### Mean nearest-neighbour distance and c-axis Drude plasma energy of crystals of space group P-62m

Using VASP, the mean nearest-neighbour distance and c-axis Drude plasma energy of the 6 crystals of space group P-62m collected in this table were computed with PBEsol.

| crystal | mean nearest-neighbour distance (Å) | c-axis Drude plasma energy (eV) |
|---|---|---|
| AlAu5 | 2.821 | 8.54 |
| MgCd5 | 3.003 | 7.61 |
| Mg5Cd | 3.098 | 7.21 |
| Rh5Mo | 2.662 | 6.36 |
| NaLi5 | 3.133 | 6.01 |
| CoRu2 | 2.553 | 5.46 |

Comparing the mean nearest-neighbour distance with the c-axis Drude plasma energy across the table reveals no systematic trend. Across the table, the mean nearest-neighbour distance ranges from 2.553 Å for CoRu2 to 3.133 Å for NaLi5.